This brief covers 7 crystals that contain aluminium. For each, it gives bulk modulus and elastic constant C44. The values come from r2SCAN calculations run in the unnamed code.

| crystal | bulk modulus (GPa) | C44 (GPa) |
|---|---|---|
| Sc2AlN3 (I4/mmm) | 218.9 | 196.2 |
| AlCoCuRu (P4mm) | 195.2 | 146.0 |
| Al3AsN2 (I-4m2) | 142.7 | 100.4 |
| Al2Co (antifluorite) | 126.4 | 52.2 |
| AlP (NiAs type) | 113.9 | 41.4 |
| AlInAsP (P3m1) | 71.2 | 30.8 |
| AlInSbAs (P3m1) | 56.4 | 23.8 |

Sc2AlN3 has the highest bulk modulus in the table: 218.9 GPa. AlInSbAs has the lowest: 56.4 GPa. The order by bulk modulus and the order by elastic constant C44 are identical here. Mean bulk modulus: 90.1 GPa for the 3 crystals that contain arsenic, 163.6 GPa for all others.